Project table of crystals of space group Cm that contain boron with shear modulus and transverse speed of sound

The table below lists the shear modulus and transverse speed of sound of 12 crystals of space group Cm that contain boron, all calculated with MACE-MPA-0 in MACE 0.3.16.

```
crystal	shear modulus (GPa)	transverse speed of sound (km/s)
GeB12C2	129.9	6.43
V3MnAl2B4	145.2	5.34
B3AsP2	96.2	5.06
Ge2B12C	69.6	4.53
GeB4	79.3	4.50
Al4B2O	28.9	3.51
MnCo2Ni4PtB8	87.5	3.19
GaB5Sb2As4	46.6	2.91
AlGa2BAs4	35.3	2.75
Ni5Pd3B4	61.6	2.69
FePd3B4	48.9	2.40
NiPd7B4	48.9	2.31
```

The highest transverse speed of sound belongs to GeB12C2, with 6.43 km/s, and the lowest transverse speed of sound to NiPd7B4, with 2.31 km/s. Crystals with a higher transverse speed of sound tend to have a higher shear modulus as well, though this is a tendency and not a strict rule. For Al4B2O and Ni5Pd3B4 the rule breaks down. The transverse speed of sound is 3.51 km/s for Al4B2O and 2.69 km/s for Ni5Pd3B4, while the shear modulus is 28.9 GPa for Al4B2O and 61.6 GPa for Ni5Pd3B4, so the shear modulus of Al4B2O is lower. A further exception comes from comparing AlGa2BAs4 with NiPd7B4. For transverse speed of sound, AlGa2BAs4 reaches 2.75 km/s and NiPd7B4 reaches 2.31 km/s, so the transverse speed of sound of AlGa2BAs4 is higher. Even so, the shear modulus of AlGa2BAs4 (35.3 GPa) is lower than that of NiPd7B4 (48.9 GPa). The mean transverse speed of sound is 5.15 km/s among the 3 crystals that contain germanium and 3.35 km/s among the rest.